Band gap, electron affinity and ionisation energy calculated for sheets that contain selenium

The following table gives band gap, electron affinity and ionisation energy for 13 sheets that contain selenium. The values were obtained with PBEsol+D3, as implemented in GPAW. Before these calculations, all structures had been relaxed with PBE+D3(BJ).

```
crystal                       form  band gap (eV)  electron affinity (eV)  ionisation energy (eV)
InSe                      3 layers          1.286                    4.21                    5.50
Ga3SeS2               single layer          2.157                    3.90                    6.06
In2SeS                    2 layers          1.070                    4.91                    5.98
SnSeS                     3 layers          0.751                    5.23                    5.98
Sb2Se3                    4 layers          0.732                    4.13                    4.87
Sb2Te2Se                  3 layers          0.261                    4.30                    4.56
BiSbTe2Se  turned 180°, Te over Sb          0.498                    4.30                    4.79
GaInSe2                   4 layers          0.615                    4.85                    5.46
Bi2TeSe2                  3 layers          0.564                    4.93                    5.49
BiSbTeSe2     parallel, Se over Se          0.655                    4.81                    5.46
Bi2Se3                    3 layers          0.375                    4.98                    5.36
InBiSe3               single layer          0.577                    5.14                    5.72
GeSn2Se6              single layer          0.474                    5.23                    5.71
```

In general, the ionisation energy is higher where the band gap is larger. Sb2Se3 does not follow this tendency: its band gap is larger than that of GeSn2Se6 (0.732 eV compared with 0.474 eV), yet its ionisation energy is lower (4.87 eV compared with 5.71 eV).